The distance to the site's neighbours and change in volume per atom of the 8 phosphorus-doped crystals in the following table are calculated values, obtained with MACE-MPA-0 as implemented in MACE.

```
crystal,crystal structure,defect,mean distance to neighbours (Å),change in volume (%)
SnO2,Pa-3,"P-doped, cell of 24 atoms",2.199,9.0
CeO2,fluorite,"P-doped, cell of 24 atoms",2.551,4.8
TaN,WC type,"P-doped, cell of 36 atoms",2.359,2.2
SiC,zinc blende,"P-doped, cell of 54 atoms",2.161,2.1
ZnTe,wurtzite,"P-doped, cell of 36 atoms",2.819,0.5
Na2MgSe2,Ibam,"P-doped, cell of 30 atoms",2.847,0.2
Cu2O,Pn-3m,"P-doped, cell of 48 atoms",1.981,-0.2
Si3Ge,Cm,"P-doped, cell of 24 atoms",2.369,-1.6
```

Among the entries, P-doped Na2MgSe2 has the largest distance to the site's neighbours at 2.847 Å, while P-doped Cu2O has the smallest, at 1.981 Å. The values give no clear sign that the distance to the site's neighbours depends on the change in volume per atom here.